Below are band gap and maximum zone-centre phonon frequency without LO shift of 6 crystals with the zinc-blende structure. None of the values is measured. They were computed in VASP with TPSS. The mean atomic mass column needs no calculation. The formula alone fixes it.

| crystal | band gap (eV) | mean atomic mass (u) | max. phonon at Γ, no LO shift (cm⁻¹) |
|---|---|---|---|
| InAs | 0.0 | 95 | 200.3 |
| HgS | 0.0 | 116 | 151.7 |
| GaSb | 0.0 | 96 | 210.1 |
| BAs | 1.2 | 43 | 682.5 |
| CdS | 1.2 | 72 | 219.4 |
| AlAs | 1.5 | 51 | 348.6 |

BAs has the highest maximum zone-centre phonon frequency without LO shift in the table: 682.5 cm⁻¹. HgS has the lowest: 151.7 cm⁻¹. The trend is negative. A higher mean atomic mass usually comes with a lower maximum zone-centre phonon frequency without LO shift. Compare GaSb with InAs. The mean atomic mass of GaSb is higher, at 96 u against 95 u. The maximum zone-centre phonon frequency without LO shift of GaSb is higher, at 210.1 cm⁻¹ against 200.3 cm⁻¹. This breaks the trend.